Calculated volume per atom, shear modulus and Poisson's ratio, crystals that contain molybdenum

The following table holds volume per atom, shear modulus and Poisson's ratio of 10 crystals that contain molybdenum, as computed with MACE-MPA-0 in MACE 0.3.16.

| crystal | structure | volume per atom (Å³) | shear modulus (GPa) | Poisson's ratio |
|---|---|---|---|---|
| HfMoO5 | Pmc2_1 | 18.3 | 14.10 | 0.270 |
| TaVMo | P3m1 | 15.9 | 61.56 | 0.383 |
| Ti2FeMo | P2/m | 14.8 | 64.01 | 0.344 |
| Pd3Rh5Mo | Imm2 | 14.7 | 101.92 | 0.302 |
| PdRh7Mo | Imm2 | 14.5 | 126.01 | 0.286 |
| NbIr2MoSi2 | Pmn2_1 | 14.5 | 100.94 | 0.331 |
| Zr3MoN4 | P-6m2 | 11.8 | 121.92 | 0.270 |
| MnMoN | I-4m2 | 11.3 | 95.50 | 0.246 |
| ReMoB2 | I-4m2 | 10.2 | 162.64 | 0.324 |
| TaCrMo2N4 | P3m1 | 10.0 | 162.08 | 0.303 |

HfMoO5 has the largest volume per atom in the table, at 18.3 Å³, and TaCrMo2N4 the smallest, at 10.0 Å³. The table shows the volume per atom mostly running against the shear modulus: higher shear modulus, smaller volume per atom.

Compare PdRh7Mo with MnMoN: the shear modulus of PdRh7Mo is higher (126.01 GPa against 95.50 GPa), and still its volume per atom is larger, at 14.5 Å³ against 11.3 Å³. Mean volume per atom: 11.0 Å³ for the 3 crystals that contain nitrogen, 14.7 Å³ for all others.